# Calculated density and volume per atom of crystals of space group P2_1/c

For 13 crystals of space group P2_1/c, the table reports the density and volume per atom as calculated with SevenNet-l3i5 in SevenNet. The formula gives the mean atomic mass directly. It is not an outcome of the calculations.

| crystal | density (g/cm³) | mean atomic mass (u) | volume per atom (Å³) |
|---|---|---|---|
| MgSiO3 | 3.09 | 20.08 | 10.79 |
| Na2CuF4 | 3.44 | 26.50 | 12.80 |
| ZnSiN2 | 4.53 | 30.37 | 11.14 |
| SrVN2 | 4.51 | 41.64 | 15.34 |
| HfSiO4 | 7.38 | 45.10 | 10.15 |
| ScTaO4 | 6.58 | 48.32 | 12.19 |
| HfTiO4 | 6.88 | 48.39 | 11.68 |
| HfVO4 | 7.06 | 48.90 | 11.51 |
| YTaO4 | 6.87 | 55.64 | 13.46 |
| LaTaO4 | 7.33 | 63.98 | 14.49 |
| FeSbS | 6.95 | 69.89 | 16.69 |
| IrAs2 | 10.46 | 114.02 | 18.11 |
| IrBi2 | 13.14 | 203.39 | 25.70 |

Crystals with a higher mean atomic mass tend to have a higher density as well, though not in every case. YTaO4 runs against this trend. Its mean atomic mass is higher than that of HfSiO4 (55.64 u against 45.10 u), yet its density is lower (6.87 g/cm³ against 7.38 g/cm³).

The volume per atom explains why YTaO4 is less dense than HfSiO4 despite its heavier atoms. It is 13.46 Å³ for YTaO4 and 10.15 Å³ for HfSiO4. The density climbs steadily along ScTaO4 6.58 g/cm³, YTaO4 6.87 g/cm³, LaTaO4 7.33 g/cm³, where a single element descends its group.